I calculated the ionisation energy, electron affinity and band gap of 6 films with (100) faces with PBE0 in the unnamed plane-wave code and list the results in the table below. The geometries come from an earlier relaxation with PBEsol, not from the method used for the properties.

| crystal | crystal structure | film | ionisation energy (eV) | electron affinity (eV) | band gap (eV) |
|---|---|---|---|---|---|
| NaScZn4N4(100) | P2/m | 17.3 Å | 4.44 | 1.768 | 2.7 |
| KLaTi2O6(100) | I-42m | 10.9 Å | 7.56 | 2.859 | 4.7 |
| CeYAg2Se4(100) | C2/m | 18.5 Å | 5.95 | 2.873 | 3.1 |
| ScTaO4(100) | Cmmm | 13.3 Å | 8.17 | 5.118 | 3.0 |
| Bi2SeO2(100) | I4/mmm | 3.9 Å | 5.78 | 2.799 | 3.0 |
| TiO2(100) | Pbcn | 9.1 Å | 9.35 | 4.549 | 4.8 |

Of all entries, TiO2(100) has the largest band gap (4.8 eV) and NaScZn4N4(100) the smallest (2.7 eV). Crystals with a higher ionisation energy tend to have a larger band gap as well. An exception is found for ScTaO4(100) and CeYAg2Se4(100): the ionisation energy of ScTaO4(100) is higher (8.17 eV against 5.95 eV), yet its band gap is smaller (3.0 eV against 3.1 eV).